## Calculated defect formation energy and maximum shift of a host atom for a set of point defects in crystals that contain indium

I calculated the defect formation energy and maximum shift of a host atom of 20 point defects in crystals that contain indium with PBEsol in GPAW 26.7.0. The results are in the table.

<table>
<tr><th>crystal</th><th>crystal structure</th><th>defect</th><th>defect formation energy (eV)</th><th>max. shift of a host atom (Å)</th></tr>
<tr><td>ScZnInO4</td><td>R3m</td><td>Sc-on-Zn antisite, cell of 28 atoms</td><td>-3.915</td><td>0.22</td></tr>
<tr><td>Y3InP4</td><td>Pm-3m</td><td>Y-on-In antisite, cell of 32 atoms</td><td>-3.643</td><td>0.01</td></tr>
<tr><td>Li2InIr</td><td>F-43m</td><td>In-on-Li antisite (next to 4 Ir and 4 Li), cell of 32 atoms</td><td>-0.545</td><td>0.06</td></tr>
<tr><td>Al5InAs6</td><td>Cm</td><td>Li interstitial, cell of 25 atoms</td><td>0.263</td><td>0.11</td></tr>
<tr><td>AlInP2</td><td>P-4m2</td><td>In-on-Al antisite, cell of 32 atoms</td><td>0.720</td><td>0.14</td></tr>
<tr><td>In2S3</td><td>R-3c</td><td>Cu interstitial, cell of 31 atoms</td><td>1.147</td><td>0.29</td></tr>
<tr><td>Li2InAg</td><td>F-43m</td><td>Ag vacancy, cell of 31 atoms</td><td>1.236</td><td>0.09</td></tr>
<tr><td>In2AsP</td><td>Pm</td><td>In-on-P antisite (site 3 of 3), cell of 24 atoms</td><td>2.038</td><td>0.18</td></tr>
<tr><td>AlGaIn2As4</td><td>R3m</td><td>Al-on-As antisite (next to 1 Ga and 3 In), cell of 32 atoms</td><td>2.046</td><td>0.09</td></tr>
<tr><td>GaInAs2</td><td>P3m1</td><td>As interstitial, cell of 37 atoms</td><td>2.104</td><td>1.40</td></tr>
<tr><td>Ga3In2As5</td><td>Imm2</td><td>Ga interstitial, cell of 31 atoms</td><td>2.130</td><td>0.27</td></tr>
<tr><td>InAs</td><td>wurtzite</td><td>Ar interstitial, cell of 37 atoms</td><td>2.167</td><td>0.17</td></tr>
<tr><td>AlGa4InAs6</td><td>P3m1</td><td>Al-on-As antisite (site 3 of 6), cell of 36 atoms</td><td>2.346</td><td>0.27</td></tr>
<tr><td>Ga3InAs4</td><td>Amm2</td><td>In vacancy, cell of 31 atoms</td><td>2.798</td><td>0.49</td></tr>
<tr><td>AlIn2SbP2</td><td>Imm2</td><td>P vacancy (next to 2 Al and 2 In), cell of 29 atoms</td><td>2.885</td><td>0.63</td></tr>
<tr><td>AlIn5As6</td><td>P3m1</td><td>In vacancy (site 4 of 5), cell of 35 atoms</td><td>3.094</td><td>0.53</td></tr>
<tr><td>AlIn4As4P</td><td>Cm</td><td>Ar interstitial, cell of 31 atoms</td><td>3.115</td><td>0.24</td></tr>
<tr><td>InN</td><td>zinc blende</td><td>N interstitial, cell of 33 atoms</td><td>3.354</td><td>0.61</td></tr>
<tr><td>InC</td><td>rock salt</td><td>In interstitial, cell of 33 atoms</td><td>3.560</td><td>0.56</td></tr>
<tr><td>AlIn2P3</td><td>P3m1</td><td>In interstitial, cell of 25 atoms</td><td>3.612</td><td>2.64</td></tr>
</table>

Crystals with a higher defect formation energy mostly have a larger maximum shift of a host atom as well, though not without exceptions. The Ar interstitial in AlIn4As4P and the As interstitial in GaInAs2 go against this. The defect formation energy of the Ar interstitial in AlIn4As4P is higher (3.115 eV against 2.104 eV), but its maximum shift of a host atom is smaller (0.24 Å against 1.40 Å).

The Ar interstitial in InAs and the Cu interstitial in In2S3 do not fit the tendency either. With 2.167 eV, the defect formation energy of the Ar interstitial in InAs is higher than the 1.147 eV of the Cu interstitial in In2S3, but the maximum shift of a host atom of the Ar interstitial in InAs is smaller, at 0.17 Å against 0.29 Å. The In interstitial in InC and the In interstitial in AlIn2P3 have nearly the same defect formation energy (3.560 eV and 3.612 eV) but clearly different maximum shifts of a host atom (0.56 Å and 2.64 Å). The In interstitial in AlIn2P3 has the largest maximum shift of a host atom in the table (2.64 Å). The smallest maximum shift of a host atom belongs to the Y-on-In antisite in Y3InP4 (0.01 Å).